Each row of the table is one of 8 crystals of space group P-3m1. The columns hold volume per atom, formation energy, c-axis Drude plasma energy and density, and these were computed in the unnamed code with PBEsol.

<table>
<tr><th>crystal</th><th>volume per atom (Å³)</th><th>formation energy (eV/atom)</th><th>c-axis Drude plasma energy (eV)</th><th>density (g/cm³)</th></tr>
<tr><td>Ti2TaC3</td><td>10.271</td><td>−0.89</td><td>5.41</td><td>8.43</td></tr>
<tr><td>CuIr</td><td>13.017</td><td>0.11</td><td>6.21</td><td>16.31</td></tr>
<tr><td>Ta2W</td><td>16.874</td><td>−0.06</td><td>7.19</td><td>17.90</td></tr>
<tr><td>Ti2NbC3</td><td>10.287</td><td>−0.85</td><td>5.38</td><td>6.04</td></tr>
<tr><td>Ti2VC3</td><td>9.467</td><td>−0.81</td><td>4.29</td><td>5.34</td></tr>
<tr><td>Ga3Ag2</td><td>18.296</td><td>0.04</td><td>8.19</td><td>7.71</td></tr>
<tr><td>LaAl2Ge2</td><td>22.012</td><td>−0.50</td><td>2.10</td><td>5.10</td></tr>
<tr><td>Hf2CN</td><td>11.871</td><td>−1.31</td><td>5.79</td><td>13.39</td></tr>
</table>

The highest c-axis Drude plasma energy in this set belongs to Ga3Ag2, and the lowest c-axis Drude plasma energy belongs to LaAl2Ge2. Their values are 8.19 eV and 2.10 eV. For most crystals here, the density and the c-axis Drude plasma energy change in the same direction. A higher density usually comes with a higher c-axis Drude plasma energy. Not every pair fits. Compare CuIr (density 16.31 g/cm³, c-axis Drude plasma energy 6.21 eV) with Ga3Ag2 (density 7.71 g/cm³, c-axis Drude plasma energy 8.19 eV). The density is higher for CuIr, and yet the c-axis Drude plasma energy is lower. The c-axis Drude plasma energy rises steadily along Ti2VC3 4.29 eV, Ti2NbC3 5.38 eV, Ti2TaC3 5.41 eV. Each step replaces one element by the next one down its group.